**Crystals that contain carbon compared by minimum direct gaps**

Calculated values of minimum direct gaps are tabulated for 10 crystals that contain carbon. The method is G0W0@PBE and the program VASP. All structures were first relaxed using r2SCAN. The mean atomic mass needs no calculation beyond the formula itself.

```
crystal	mean atomic mass (u)	minimum direct gap (eV)
HfSiC2 (R3m)	58	1.746
Cs2PtC2 (P-3m1)	97	1.789
Y3CF5 (P-62m)	42	2.373
RbZnCO3F (P-6m2)	33	3.054
SiC (Cm)	20	3.383
SiC (P3m1)	20	3.828
GeC (P3m1)	42	4.128
SiC5 (P3m1)	15	4.516
CO2 (P3_221)	15	9.312
Si2CO6 (C2)	18	9.504
```

Of all the entries, Si2CO6 has the largest minimum direct gap, at 9.504 eV. The smallest is that of HfSiC2, at 1.746 eV. On the whole, the minimum direct gap is smaller where the mean atomic mass is higher. The tendency does not hold for GeC and SiC (Cm). Although GeC has the higher mean atomic mass of the two (42 u, 20 u), its minimum direct gap of 4.128 eV is larger than the 3.383 eV of SiC (Cm). Averaged over the 3 crystals that contain oxygen, the minimum direct gap is 7.290 eV, against 3.109 eV for the rest.